So far, 10 crystals that contain chlorine have been calculated with PBEsol in VASP 6.6.1, and their band gap, density and mean nearest-neighbour distance are listed in the table. Only the mean atomic mass does not come from the calculations, since it follows directly from the formula.

| crystal | structure | mean atomic mass (u) | band gap (eV) | density (g/cm³) | mean nearest-neighbour distance (Å) |
|---|---|---|---|---|---|
| Mn2NCl | Cm | 40 | 0.000 | 4.926 | 1.9895 |
| Ca2FeClO3 | P4/nmm | 31 | 0.000 | 3.743 | 2.1667 |
| LiAg2Cl6 | P321 | 48 | 0.000 | 3.779 | 2.4176 |
| Ag4Cl3F | P4/mmm | 70 | 0.479 | 6.135 | 2.4916 |
| CdCl2 | Pnnm | 61 | 2.604 | 4.169 | 2.5972 |
| K2GaAgCl6 | Fm-3m | 47 | 0.668 | 3.128 | 2.6283 |
| KHgCl3 | cubic perovskite | 69 | 0.000 | 4.007 | 2.8339 |
| Ba10Br4N5Cl | R-3m | 90 | 0.955 | 5.249 | 2.9402 |
| Sr5Br8Cl2 | P4/n | 77 | 4.474 | 4.257 | 3.0344 |
| Na4I3Cl | Pm-3m | 64 | 3.807 | 3.465 | 3.1222 |

Crystals with a larger band gap mostly have a larger mean nearest-neighbour distance as well, though not in every case. The trend does not hold for Ag4Cl3F and KHgCl3. Although Ag4Cl3F has the larger band gap (0.479 eV against 0.000 eV), its mean nearest-neighbour distance is smaller: 2.4916 Å against 2.8339 Å.